# Volume per atom, density and formation energy computed for a set of crystals of space group P3m1

The table lists the volume per atom, density and formation energy of 16 crystals of space group P3m1, calculated with PBE in VASP.

| crystal | volume per atom (Å³) | density (g/cm³) | formation energy (eV/atom) |
|---|---|---|---|
| SiGe3O8 | 20.2 | 2.6 | -1.807 |
| MgZn2Cd3S6 | 23.5 | 4.0 | -0.797 |
| MgHg7O8 | 17.8 | 9.1 | -0.459 |
| Al2GaSb2P | 26.8 | 4.1 | -0.233 |
| HfV2SiC2 | 12.1 | 7.6 | -0.513 |
| HfTi2MoN4 | 10.2 | 8.6 | -1.253 |
| BeCd2TeSe2 | 27.4 | 5.3 | -0.528 |
| MgZn5Sn2Te8 | 33.6 | 5.0 | -0.384 |
| SiGe3 | 22.9 | 4.5 | 0.022 |
| WMoCO | 12.3 | 10.4 | -0.284 |
| SrCa3Mg8 | 29.0 | 1.9 | -0.106 |
| Cu7SiGe | 12.5 | 8.0 | 0.007 |
| In5BN6 | 14.5 | 6.4 | 0.224 |
| Au5Hg | 18.7 | 17.5 | 0.052 |
| GaBSbN3 | 11.2 | 6.0 | 0.222 |
| GaAuS2 | 22.3 | 6.2 | -0.221 |

The density ranges from 1.9 g/cm³ for SrCa3Mg8 to 17.5 g/cm³ for Au5Hg. A higher density mostly goes with a smaller volume per atom in this table.

Au5Hg has a higher density than GaBSbN3, 17.5 g/cm³ against 6.0 g/cm³. Its volume per atom is nevertheless larger, 18.7 Å³ against 11.2 Å³. The volume per atom of Au5Hg is larger than that of GaBSbN3. Even so, Au5Hg has the higher density. The reason is the mean atomic mass, which is 198 u for Au5Hg and 41 u for GaBSbN3. This difference in mass outweighs the difference in volume. A similar exception appears for BeCd2TeSe2 relative to SiGe3O8. Its density is higher (5.3 g/cm³ against 2.6 g/cm³), while its volume per atom is larger (27.4 Å³ against 20.2 Å³). One might expect SiGe3O8 to be denser, because its volume per atom is smaller. The atoms of BeCd2TeSe2 are heavier on average, however. Their mean atomic mass is 87 u, while that of SiGe3O8 is 31 u. With density given by mass over volume per atom, this makes BeCd2TeSe2 the denser of the two.